Table of bulk modulus and density for crystals that contain zinc

For 13 crystals that contain zinc, the bulk modulus and density were calculated with SevenNet-l3i5 in SevenNet and are given in the table. The mean atomic mass is not a calculated result but follows from the formula.

| crystal | bulk modulus (GPa) | density (g/cm³) | mean atomic mass (u) |
|---|---|---|---|
| Mn2ZnPt (P4/mmm) | 107.60 | 10.651 | 93 |
| ZnPb3S4 (Pm-3m) | 55.41 | 6.784 | 102 |
| MgZnRh4O8 (F-43m) | 166.54 | 6.451 | 45 |
| ZnHgAsBr (P3m1) | 16.07 | 6.045 | 105 |
| ZnSnN2 (P2_1/c) | 121.73 | 6.028 | 53 |
| Zn5HgTe6 (P3m1) | 42.31 | 5.830 | 108 |
| ZnCd2Te3 (I-4m2) | 37.65 | 5.474 | 112 |
| Mg2ZnCd3O6 (Cm) | 104.29 | 5.219 | 46 |
| ZnCdH4 (Cmmm) | 54.04 | 4.929 | 30 |
| Zn3Cd2Te2S3 (R3m) | 49.34 | 4.883 | 77 |
| Mg2MnZnO4 (P4mm) | 133.72 | 4.723 | 29 |
| Na2NbZnO4 (P-6m2) | 62.49 | 3.876 | 34 |
| Ca2ZnGe (Fmmm) | 39.04 | 3.782 | 55 |

A bulk modulus of 166.54 GPa is calculated for MgZnRh4O8, the highest value in the table. The lowest, 16.07 GPa, belongs to ZnHgAsBr. A tendency is seen for the mean atomic mass to be lower in crystals whose bulk modulus is higher. This does not hold for Mn2ZnPt and ZnCdH4. The bulk modulus of Mn2ZnPt is higher, 107.60 GPa against 54.04 GPa, while its mean atomic mass is higher, 93 u against 30 u. For the 3 crystals that contain magnesium, the bulk modulus averages 134.85 GPa. The remaining crystals average 58.57 GPa.